### Calculated volume per atom, Debye temperature and shear modulus of crystals that contain bismuth

Using UPET 0.3.1 and PET-MAD-S 1.6, we calculated the volume per atom, Debye temperature and shear modulus for 10 crystals that contain bismuth, and the table shows the results.

<table>
<tr><th>crystal</th><th>structure</th><th>volume per atom (Å³)</th><th>elastic Debye temperature (K)</th><th>shear modulus (GPa)</th></tr>
<tr><td>LaOs4Bi12</td><td>Im-3</td><td>27.070</td><td>204.6</td><td>42.16</td></tr>
<tr><td>AlGaBiN</td><td>Pmm2</td><td>19.376</td><td>251.6</td><td>28.06</td></tr>
<tr><td>Al2InBi3</td><td>P3m1</td><td>34.245</td><td>191.3</td><td>22.58</td></tr>
<tr><td>Na2Bi2TeS3</td><td>Cm</td><td>26.105</td><td>223.2</td><td>21.99</td></tr>
<tr><td>Ba2Cd2BiAsF2</td><td>P2_1/m</td><td>25.137</td><td>200.1</td><td>21.18</td></tr>
<tr><td>InAg9AuBi</td><td>Amm2</td><td>18.794</td><td>171.1</td><td>20.08</td></tr>
<tr><td>BaLiBi</td><td>P-6m2</td><td>33.846</td><td>186.0</td><td>19.42</td></tr>
<tr><td>Ca4InBi</td><td>P4mm</td><td>33.649</td><td>210.2</td><td>16.77</td></tr>
<tr><td>AuPdSnBi</td><td>P3m1</td><td>22.992</td><td>131.3</td><td>13.92</td></tr>
<tr><td>Hg2GeSnBi3P</td><td>P1</td><td>32.760</td><td>126.8</td><td>11.65</td></tr>
</table>

No crystal in the table exceeds the shear modulus of LaOs4Bi12, at 42.16 GPa, and none falls below that of Hg2GeSnBi3P, at 11.65 GPa. Look down the table and a trend appears: crystals whose Debye temperature is higher usually have a shear modulus that is higher. Not every crystal fits. Ca4InBi has a Debye temperature of 210.2 K and Al2InBi3 one of 191.3 K, so the Debye temperature of Ca4InBi is higher. Yet the shear modulus of Ca4InBi is lower: 16.77 GPa against 22.58 GPa.